### Ionisation energy, electron affinity, layer spacing and energy above the bulk of sheets that contain tellurium: calculated values

Below, 10 sheets that contain tellurium are listed together with their ionisation energy, electron affinity, layer spacing and energy above the bulk, which were obtained from LDA calculations in CP2K.

| crystal | form | ionisation energy (eV) | electron affinity (eV) | layer spacing (Å) | energy above the bulk (J/m²) |
|---|---|---|---|---|---|
| GeTe | 2 layers | 4.78 | 4.8 | 6.6968 | 0.1 |
| GaTe | 3 layers | 4.83 | 4.3 | 8.3414 | 0.2 |
| Ga3Te2Se | 2 layers | 5.16 | 3.9 | 7.2962 | 0.2 |
| CrGeTe3 | 2 layers | 5.21 | 4.9 | 6.6748 | 0.2 |
| As2Te2S | 2 layers | 4.96 | 4.1 | 9.4381 | 0.2 |
| MoTe2 | 3 layers | 4.91 | 4.1 | 6.9431 | 0.3 |
| MnBi2Te2Se2 | 2 layers | 5.13 | 4.6 | 12.7889 | 0.3 |
| Bi2Te3 | 2 layers | 5.19 | 4.7 | 10.0744 | 0.3 |
| Bi2Sb4Te3Se6 | 2 layers | 5.31 | 4.9 | 9.4631 | 0.3 |
| Bi2TeSe2 | 2 layers | 5.60 | 5.0 | 9.5012 | 0.3 |

The largest layer spacing in the table is found for MnBi2Te2Se2 (12.7889 Å), the smallest for CrGeTe3 (6.6748 Å). Where the layer spacing is larger, the energy above the bulk is mostly higher too.

This tendency is not followed by As2Te2S and MoTe2. Although As2Te2S has the larger layer spacing (9.4381 Å, compared with 6.9431 Å for MoTe2), its energy above the bulk of 0.2 J/m² is lower than the 0.3 J/m² of MoTe2. A clear difference in energy above the bulk is found between As2Te2S (0.2 J/m²) and Bi2Sb4Te3Se6 (0.3 J/m²), despite a nearly identical layer spacing of 9.4381 Å and 9.4631 Å.